Band gap and mean nearest-neighbour distance, computed for crystals of space group I-4m2 that contain sulfur

We calculated band gap and mean nearest-neighbour distance for 9 crystals of space group I-4m2 that contain sulfur with PBEsol, using the unnamed plane-wave code, and put the results in the table below.

```
crystal     band gap (eV)  mean nearest-neighbour distance (Å)
GeBi2Te2S2           0.00                                2.865
Mg2Cd3S5             1.77                                2.477
TaTeS                0.00                                2.564
GeBiSbS4             0.00                                2.679
Cd5TeS4              0.44                                2.559
Zn5Se2S3             1.62                                2.359
Zn3Hg2SeS4           0.31                                2.406
Hg5Se2S3             0.00                                2.580
Cd5Se2S3             0.72                                2.558
```

In the series Zn5Se2S3 1.62 eV, Cd5Se2S3 0.72 eV, Hg5Se2S3 0.00 eV, one element moves down its group, and band gap decreases every time. Mean nearest-neighbour distance and band gap mostly pull in opposite directions in this table. It doesn't hold for Cd5Se2S3 compared with Zn3Hg2SeS4. Its mean nearest-neighbour distance is larger (2.558 Å against 2.406 Å), yet its band gap, at 0.72 eV, is larger than that of Zn3Hg2SeS4, at 0.31 eV. The 3 crystals that contain cadmium have a mean band gap of 0.98 eV, the rest 0.32 eV. If you only looked at mean nearest-neighbour distance, you'd call TaTeS (2.564 Å) and Cd5Se2S3 (2.558 Å) alike. Their band gap of 0.00 eV and 0.72 eV says otherwise.